Table: elastic constant C44 and Poisson's ratio for crystals that contain tin

The table below lists the elastic constant C44 and Poisson's ratio of 8 crystals that contain tin, all calculated with PET-MAD-S 1.6 in UPET.

```
crystal     structure  C44 (GPa)  Poisson's ratio
Al5GeSn2         P3m1       9.72            0.389
MgSnTeSe         P3m1      11.20            0.418
CdSnTeSe       P4/mmm      17.48            0.282
GeSn         wurtzite      23.17            0.272
SnS2            Fd-3m      37.55            0.249
Ge2SnTe2Se      P-3m1      45.15            0.244
GeSn5N8           I-4      82.37            0.305
Si5SnC6          P3m1     125.65            0.194
```

On the whole, the elastic constant C44 goes down as the Poisson's ratio goes up. Expect some exceptions. For GeSn5N8 and GeSn the rule breaks down. The Poisson's ratio is 0.305 for GeSn5N8 and 0.272 for GeSn, while the elastic constant C44 is 82.37 GPa for GeSn5N8 and 23.17 GPa for GeSn, so the elastic constant C44 of GeSn5N8 is higher.